# Net spin moment per atom and band gap on the k-point mesh for a set of crystals that contain tin

We calculated the net spin moment per atom and band gap on the k-point mesh of 9 crystals that contain tin with PBE+U in VASP, and the table summarizes the results. Zero stands for any gap under 0.1 eV.

| crystal | structure | net moment per atom (μB) | gap on the k-point mesh (eV) |
|---|---|---|---|
| Li8Eu7Sn10 | Cmmm | 2.018 | 0.0 |
| FePtSn2O6 | Cmmm | 0.400 | 0.0 |
| CaNi3Sn4O12 | Im-3 | 0.300 | 1.4 |
| K2Fe3SnF12 | C2/m | 0.222 | 2.0 |
| Ni3Cu2SnO8 | P6_3mc | 0.143 | 0.0 |
| GdNi4Sn2 | P4_2/mnm | 0.000 | 0.0 |
| CoSnF4 | P2_12_12_1 | 0.000 | 2.2 |
| Eu5Al3Ga2Sn | P-6m2 | 0.000 | 0.0 |
| GdCo4Ge2Sn4 | Fmm2 | 0.000 | 0.0 |

For this set of crystals, the net spin moment per atom does not follow the band gap on the k-point mesh in any obvious way.